Computed lattice parameter a and density for crystals of space group R-3m that contain oxygen

The table below lists the lattice parameter a and density of 6 crystals of space group R-3m that contain oxygen, calculated with vdW-DF-cx in VASP. It should be kept in mind that the mean atomic mass follows from the formula and is therefore not an outcome of the calculations.

```
crystal   a (Å)  mean atomic mass (u)  density (g/cm³)
Bi2Te2O  4.0580                   138             8.53
YCuO2    3.5147                    46             5.04
InCuO2   3.3099                    53             6.34
ScAuO2   3.2208                    68             8.31
CuRhO2   3.0707                    50             7.09
CoPtO2   2.8156                    72            11.66
```

Of the crystals in the table, CoPtO2 has the highest density (11.66 g/cm³) and YCuO2 the lowest (5.04 g/cm³). A tendency can be observed for the mean atomic mass to be higher in crystals whose density is higher, though not without exceptions. The tendency does not hold for CuRhO2 and InCuO2. The density is 7.09 g/cm³ for CuRhO2 and 6.34 g/cm³ for InCuO2, but the mean atomic mass of CuRhO2, 50 u, is lower than the 53 u of InCuO2. The volume per atom of InCuO2 is 13.8 Å³, compared with 11.6 Å³ for CuRhO2. This alone explains why InCuO2 is the less dense of the two despite its heavier atoms, since density is obtained by dividing the mean atomic mass by the volume per atom.